**Calculated change in volume per atom, substitution energy and distance to the site's neighbours of point defects in crystals that contain nitrogen**

The following 7 point defects in crystals that contain nitrogen are listed with their change in volume per atom, substitution energy and distance to the site's neighbours, as calculated with SevenNet-0+D3(BJ) in the program SevenNet 0.13.0.

\begin{tabular}{lrrrrr}
\hline
crystal & crystal structure & defect & change in volume (\%) & substitution energy (eV) & mean distance to neighbours (Å) \\
\hline
Sc2GaN3 & P-3m1 & Cd-doped, cell of 24 atoms & 3.4 & 2.25 & 2.31 \\
AlN & zinc blende & Se-doped, cell of 54 atoms & 3.0 & 4.03 & 2.27 \\
GaAlN2 & P3m1 & P-doped, cell of 36 atoms & 4.1 & 4.44 & 2.24 \\
Al3Ga2InN6 & P3m1 & Pb-doped, cell of 36 atoms & 3.2 & 5.06 & 2.23 \\
GaN & wurtzite & C-doped, cell of 36 atoms & 0.5 & 3.01 & 1.95 \\
Si2GeN4 & Cc & Ga-doped, cell of 28 atoms & 0.9 & 0.64 & 1.90 \\
Si3Ge3N8 & P-6 & C-doped, cell of 28 atoms & 0.9 & 2.84 & 1.88 \\
\hline
\end{tabular}

As a rule, the crystals with the larger change in volume per atom are also those whose distance to the site's neighbours is larger. The trend does not hold everywhere. Compared with C-doped GaN, C-doped Si3Ge3N8 has a larger change in volume per atom (0.9 % against 0.5 %), but its distance to the site's neighbours is smaller (1.88 Å against 1.95 Å).

Each defect is neutral, and its energy is given for exchange of atoms with the pure elements.